# Volume per atom, density and net spin moment per atom in crystals of space group P4/mmm, calculated values

The table lists 18 crystals of space group P4/mmm. For each crystal it gives the volume per atom, density and net spin moment per atom. All values were calculated with PBEsol in the unnamed code.

```
crystal     volume per atom (Å³)  density (g/cm³)  net moment per atom (μB)
RbFeF4                     16.12             3.73                     0.000
Ba2VCrO6                   11.79             6.67                     0.195
Fe2CoRu                    11.74             9.61                     1.844
MnPt                       13.90            14.93                     0.000
RbFeH4                     10.99             3.66                     0.000
BaCaRu2O6                  12.05             6.55                     0.343
La2ScFeO6                  11.95             6.59                     0.229
HoYN2                      14.09             8.30                     1.006
Fe4CoNi5                   10.66             8.97                     1.471
K2MnCoF6                   13.74             3.70                     0.770
FeNiPt2                    13.20            15.87                     1.176
ZnFe2Co4Si                 10.84             8.44                     1.244
Fe2NiRu                    11.55             9.76                     1.282
CrCuTe2                    20.78             7.41                     0.890
FeCu3                      11.47             8.92                     0.000
BaHfFe2O6                  10.47             8.31                     0.408
MnNi                       10.95             8.61                     0.000
CuAg2Rh                    14.52            10.92                     0.099
```

The volume per atom ranges from 10.47 Å³ to 20.78 Å³. The low end is BaHfFe2O6. The high end is CrCuTe2. In this table, the net spin moment per atom and the volume per atom show no clear relation. The mean volume per atom is 15.59 Å³ for the 3 crystals that contain copper. It is 12.27 Å³ for the others.